Below are 14 oxygen vacancies with their maximum shift of a host atom and outward shift of the neighbours. All values come from SevenNet-l3i5 calculations run in SevenNet 0.13.0.

| crystal | crystal structure | defect | max. shift of a host atom (Å) | mean outward shift of neighbours (Å) |
|---|---|---|---|---|
| IrRu2WO8 | Cmmm | O vacancy (next to 2 Ru and 1 W), cell of 23 atoms | 0.096 | 0.0 |
| Mg4HfTiO8 | C2/m | O vacancy (next to 1 Hf and 3 Mg), cell of 27 atoms | 0.130 | 0.0 |
| ZrHfO4 | P2_1/m | O vacancy (site 1 of 4), cell of 23 atoms | 0.161 | -0.1 |
| K2TaNbO6 | P4mm | O vacancy (next to 1 Nb), cell of 29 atoms | 0.186 | 0.2 |
| HfTiSO | P3m1 | O vacancy, cell of 35 atoms | 0.204 | -0.1 |
| PbTiO3 | P4mm | O vacancy (2-fold site), +0.5% biaxial strain in the (001) plane, cell of 29 atoms | 0.216 | 0.1 |
| ScAlMgO4 | R3m | O vacancy (next to 1 Mg and 3 Sc), cell of 27 atoms | 0.267 | 0.0 |
| LiIO3 | P6_3 | O vacancy, cell of 29 atoms | 0.276 | -0.1 |
| SiO2 | C2 | O vacancy (site 4 of 5), cell of 23 atoms | 0.283 | -0.3 |
| GaInCu2O4 | P-3m1 | O vacancy (next to 1 Cu and 3 Ga), cell of 31 atoms | 0.374 | -0.1 |
| KLaTi2O6 | Amm2 | O vacancy (site 1 of 4), cell of 29 atoms | 0.474 | 0.1 |
| GeSn3O8 | R-3 | O vacancy (next to 1 Ge and 2 Sn), cell of 23 atoms | 0.501 | 0.0 |
| SnSiO4 | P-42_1m | O vacancy (3-fold site), cell of 23 atoms | 0.588 | 0.0 |
| Ti3PbO8 | Cmmm | O vacancy (next to 1 O, 1 Pb and 2 Ti), cell of 23 atoms | 0.837 | -0.2 |

In this set, the maximum shift of a host atom does not follow the outward shift of the neighbours in any clear way. The mean maximum shift of a host atom is 0.165 Å for the 3 crystals that contain hafnium and 0.373 Å for all others. Across the table the maximum shift of a host atom ranges from 0.096 Å for the O vacancy in IrRu2WO8 to 0.837 Å for the O vacancy in Ti3PbO8.